Below are minimum direct gap, formation energy and volume per atom of 6 crystals of space group Pmm2. They come from rSCAN calculations run in VASP 6.6.1. Unlike the other columns, the mean atomic mass follows from the formula and was not calculated.

| crystal | minimum direct gap (eV) | mean atomic mass (u) | formation energy (eV/atom) | volume per atom (Å³) |
|---|---|---|---|---|
| YSc2InN4 | 1.15 | 44 | −1.554 | 12.5 |
| Ca2ScNbO6 | 3.03 | 31 | −3.330 | 13.2 |
| Sr2ScNbO6 | 1.88 | 41 | −3.404 | 13.4 |
| HfTiPb2O6 | 2.64 | 74 | −2.744 | 13.4 |
| Ba2ScNbO6 | 1.70 | 51 | −3.421 | 14.1 |
| ZrHfSe2O2 | 1.04 | 77 | −2.479 | 19.8 |

The largest volume per atom belongs to ZrHfSe2O2. The smallest belongs to YSc2InN4. Where the volume per atom is larger, the mean atomic mass is usually higher too. The tendency does not hold for Ca2ScNbO6 and YSc2InN4. Ca2ScNbO6 has a larger volume per atom (13.2 Å³ vs. 12.5 Å³). Its mean atomic mass is nonetheless lower (31 u vs. 44 u). The volume per atom hardly separates Ca2ScNbO6 (13.2 Å³) from HfTiPb2O6 (13.4 Å³). The mean atomic mass does, at 31 u and 74 u.